# Table of shear modulus, elastic constant C33 and Debye temperature for crystals of space group P4/mmm that contain palladium

The table below lists shear modulus, elastic constant C33 and Debye temperature for 10 crystals of space group P4/mmm that contain palladium. These are calculated values, obtained with EAM using LAMMPS.

```
crystal	shear modulus (GPa)	C33 (GPa)	elastic Debye temperature (K)
Fe2PdPt	55.44	199.34	292.52
FeAgPd6	48.49	212.07	283.44
Ag6AuPd	35.54	137.85	227.07
FeNiPdPt	56.24	193.42	293.36
FePd3	54.06	209.17	306.97
CoNi2Pd	55.66	181.66	348.97
Ni3Pd	60.15	185.02	361.75
FePd	55.50	202.19	331.25
FeCoPd2	58.91	216.96	339.25
NiPd	49.43	188.49	309.00
```

In most cases, a crystal whose Debye temperature is higher also has a shear modulus that is higher. FePd goes against this. Its Debye temperature is higher than that of FeNiPdPt (331.25 K against 293.36 K), yet its shear modulus is lower (55.50 GPa against 56.24 GPa). Of all the entries, Ni3Pd comes out with the highest shear modulus (60.15 GPa) and Ag6AuPd with the lowest (35.54 GPa).